A table of band gaps for crystals that contain indium

Calculations with PBEsol, carried out in VASP 6.6.1, give the band gaps of the 15 crystals that contain indium listed below. Structural relaxation had already been done with PBE, and the calculations use those structures. The mean atomic mass follows from the chemical formula alone and is not a result of the calculations.

| crystal | structure | band gap (eV) | mean atomic mass (u) |
|---|---|---|---|
| In2CdSe4 | spinel | 0.00 | 94.0 |
| AlIn2BSb2As2 | Cmm2 | 0.00 | 82.6 |
| YInN2 | P4/mmm | 0.00 | 57.9 |
| AlInSbP | P3m1 | 0.00 | 73.6 |
| In5As3P2 | Imm2 | 0.00 | 86.1 |
| Ga3In2As5 | C2 | 0.00 | 81.3 |
| Al2In2CdHgO8 | Pm | 0.47 | 51.8 |
| Ga3InP4 | P-43m | 0.97 | 56.0 |
| LaInCu2O4 | C2/m | 1.01 | 55.6 |
| YScInN3 | Imm2 | 1.11 | 48.5 |
| Al2GaInN4 | P3m1 | 1.12 | 36.8 |
| Sc2GaInN4 | P3m1 | 1.28 | 41.3 |
| ScAlIn2N4 | P-42m | 1.32 | 44.7 |
| ScAl2InCd2O8 | Pm | 1.49 | 40.5 |
| AlInO3 | R3c | 2.22 | 38.0 |

A tendency can be seen for the band gap to be smaller in crystals whose mean atomic mass is higher. Against this trend, ScAlIn2N4 has a higher mean atomic mass than Al2GaInN4 (44.7 u and 36.8 u), but a band gap that is larger, 1.32 eV as opposed to 1.12 eV.